**Films that contain sulfur: calculated electron affinity, band gap and ionisation energy**

The table lists 19 films that contain sulfur with their electron affinity, band gap and ionisation energy, calculated with HSE06@PBE in GPAW 26.7.0. A relaxation with PBE preceded these calculations and fixed the structures.

\begin{tabular}{lrrrrr}
\hline
crystal & crystal structure & film & electron affinity (eV) & band gap (eV) & ionisation energy (eV) \\
\hline
Ga2S3(11-20) & R-3c & 9.3 Å & 5.5 & 1.478 & 6.93 \\
CdS(110) & – & 15 Å, S at the surface & 4.4 & 2.250 & 6.64 \\
ZnCdHgS3(010) & Cm & 8.1 Å & 4.3 & 2.349 & 6.61 \\
Cd3SeS2(11-20) & P3m1 & 6.4 Å & 4.0 & 2.458 & 6.45 \\
Ga2SeS2(100) & Imm2 & 5.6 Å & 4.0 & 2.690 & 6.65 \\
ZnCdSeS(11-20) & R3m & 8.2 Å & 3.9 & 2.550 & 6.50 \\
Hf2S3O(001) & P2\_1 & 6.6 Å & 3.8 & 2.665 & 6.48 \\
Zn4S3O(10-10) & – & 13 Å, O at the surface & 3.7 & 2.723 & 6.43 \\
BiSI(010) & Pnma & 8.3 Å & 3.6 & 2.879 & 6.50 \\
Zn2SeS(10-10) & P6\_3mc & 6.8 Å & 3.6 & 2.757 & 6.36 \\
ZnBe3TeSe2S(010) & Cm & 3.8 Å & 3.5 & 2.630 & 6.08 \\
MgHgS2(11-20) & R3m & 4.1 Å & 3.4 & 3.507 & 6.87 \\
ZnS(11-20) & P6\_3mc & 7.7 Å & 3.3 & 3.691 & 7.02 \\
Al2SeS(100) & Pmn2\_1 & 3.7 Å & 3.1 & 3.044 & 6.13 \\
MgZn2SeS2(100) & I-4m2 & 4.0 Å & 3.0 & 3.686 & 6.69 \\
Mg2SeS(11-20) & R3m & 6.2 Å & 3.0 & 3.653 & 6.61 \\
MgS(001) & rock salt & 7.8 Å & 2.5 & 3.806 & 6.26 \\
BaS2(010) & C2/c & 7.2 Å & 2.0 & 2.179 & 4.23 \\
Ba2SO(11-20) & P3m1 & 4.6 Å & 1.5 & 3.035 & 4.52 \\
\hline
\end{tabular}

Crystals with a larger band gap mostly have a smaller electron affinity. For BiSI(010) and BaS2(010), the band gap is 2.879 eV and 2.179 eV, and the electron affinity is 3.6 eV and 2.0 eV. Here the crystal with the larger band gap has the larger electron affinity, against the tendency. Another exception is ZnS(11-20) compared with Ba2SO(11-20). Although ZnS(11-20) has the larger band gap, 3.691 eV against 3.035 eV for Ba2SO(11-20), it has a larger electron affinity: 3.3 eV against 1.5 eV. The 4 crystals that contain cadmium have a mean electron affinity of 4.2 eV, the others one of 3.3 eV.